This entry gives minimum direct gaps for 8 crystals of three elements. The values come from LDA calculations in Quantum ESPRESSO. Structures were relaxed with rev-vdW-DF2 before these calculations. The mean atomic mass is given for reference. It follows directly from the formula.

```
crystal,structure,mean atomic mass (u),minimum direct gap (eV)
InB2N3,R-3c,30,2.090
MgPb2O3,P4mm,81,1.858
MoSeS,P6_3mc,69,1.547
Ge4S3O,Pm,50,1.307
Hf2Se3S,P3m1,104,1.153
Ga2Ge2O5,P-3m1,41,0.926
WTeS,Pm,114,0.718
InBN2,Pmmn,38,0.569
```

There is no clear link between minimum direct gap and mean atomic mass here. Minimum direct gap ranges from 0.569 eV for InBN2 to 2.090 eV for InB2N3.